Shear modulus and lattice parameter c of crystals of space group Pm that contain ruthenium: calculated values

This table gathers shear modulus and lattice parameter c for 14 crystals of space group Pm that contain ruthenium. All of them came from SevenNet-0 calculations run in SevenNet.

| crystal | shear modulus (GPa) | c (Å) |
|---|---|---|
| NiRu3Si4 | 58.4 | 6.3157 |
| CoPtRu2Si4 | 57.5 | 6.2105 |
| NiPtRu2Si4 | 53.3 | 6.2946 |
| NiPdRu2Si4 | 53.2 | 6.3118 |
| Al5CoCuIrRu2 | 50.9 | 6.6832 |
| Ni2IrRuSi4 | 50.3 | 6.1480 |
| Co3RuSiGe | 47.0 | 7.2827 |
| Ni2PdRuSi4 | 46.5 | 6.1948 |
| Ni2PtRuSi4 | 45.8 | 6.1298 |
| Ni3RuSi4 | 45.0 | 5.9716 |
| PdRu3SiGe3 | 35.3 | 6.5355 |
| Ti2PdRuGe4 | 33.1 | 6.6038 |
| PdPt2RuGe4 | 26.1 | 6.1805 |
| Pd4PtRuSi3 | 22.5 | 6.2210 |

At one end of the range was Co3RuSiGe, with a lattice parameter c of 7.2827 Å. At the other was Ni3RuSi4, with 5.9716 Å. There was no obvious pattern connecting the lattice parameter c to the shear modulus in this set. Averaged over the 3 crystals that contain cobalt, the lattice parameter c came to 6.7255 Å. For the others it was 6.2643 Å. The lattice parameter c hardly separated Ni2IrRuSi4 from PdPt2RuGe4 (6.1480 Å against 6.1805 Å). The shear modulus did, at 50.3 GPa against 26.1 GPa.